### Comparison of crystals that contain sulfur by band gaps

For 13 crystals that contain sulfur, the band gaps given below were calculated with LDA in Quantum ESPRESSO. Before these calculations, the geometries were relaxed with r2SCAN+rVV10. The column of mean atomic mass is fixed by the composition and does not depend on the calculations.

```json
[
  {"crystal": "SnS", "structure": "Pnma", "band gap (eV)": 0.770, "mean atomic mass (u)": 75},
  {"crystal": "PtS2", "structure": "CdI2 type", "band gap (eV)": 0.495, "mean atomic mass (u)": 86},
  {"crystal": "Sn4Te2Se3S3", "structure": "Pm", "band gap (eV)": 0.000, "mean atomic mass (u)": 89},
  {"crystal": "WS2", "structure": "Pa-3", "band gap (eV)": 0.000, "mean atomic mass (u)": 83},
  {"crystal": "CdPbS2", "structure": "Cm", "band gap (eV)": 0.000, "mean atomic mass (u)": 96},
  {"crystal": "Pt3Te2Se2S2", "structure": "P3m1", "band gap (eV)": 0.000, "mean atomic mass (u)": 118},
  {"crystal": "Ge4Se3S", "structure": "Pm", "band gap (eV)": 0.856, "mean atomic mass (u)": 70},
  {"crystal": "WS2", "structure": "CdI2 type", "band gap (eV)": 0.000, "mean atomic mass (u)": 83},
  {"crystal": "PdGeS3", "structure": "C2/m", "band gap (eV)": 1.006, "mean atomic mass (u)": 55},
  {"crystal": "Pd2SiGeS6", "structure": "Cm", "band gap (eV)": 1.052, "mean atomic mass (u)": 51},
  {"crystal": "Cr2SI2O", "structure": "Pmm2", "band gap (eV)": 0.000, "mean atomic mass (u)": 68},
  {"crystal": "ScGe2SbS5", "structure": "P3m1", "band gap (eV)": 0.781, "mean atomic mass (u)": 52},
  {"crystal": "GaS", "structure": "R-3m", "band gap (eV)": 1.345, "mean atomic mass (u)": 51}
]
```

- The 4 crystals that contain germanium have a mean band gap of 0.924 eV, the others one of 0.290 eV.
- Ordered by mean atomic mass, the crystals fall roughly into the reverse order of band gap.
- The trend does not hold for PtS2 relative to Cr2SI2O. The mean atomic mass is higher for PtS2 (86 u) than for Cr2SI2O (68 u), while the band gap is larger for PtS2 (0.495 eV) than for Cr2SI2O (0.000 eV).

Band gaps from LDA usually lie below experiment. Calculations of this kind do not show whether all of these crystals can be made, and some of them exist only on paper.